# Table of work function and maximum atomic spin moment for single layers

The work function and maximum atomic spin moment in this table were calculated for 9 single layers with LDA. The calculations were run in VASP 6.6.1. The crystal structures had been relaxed with PBEsol before these calculations.

```
crystal	work function (eV)	max. spin moment of an atom (μB)
FeCuO4	8.154	1.9
MnFeBr4	5.572	4.3
FeRhO4	7.429	1.8
NiO	5.372	0.7
FeNiO4	7.747	1.8
MnTe	4.340	1.5
FeCoO4	7.893	1.9
FeBiSbTe4	4.580	2.8
Hf2VSnS8	6.046	0.9
```

At 8.154 eV, the work function of FeCuO4 is the largest listed here. The smallest value, 4.340 eV, is that of MnTe. In this table, the work function and the maximum atomic spin moment show no clear relation to each other. For the 5 crystals in the table that contain oxygen, the mean work function comes to 7.319 eV. The remaining crystals have a mean of 5.135 eV.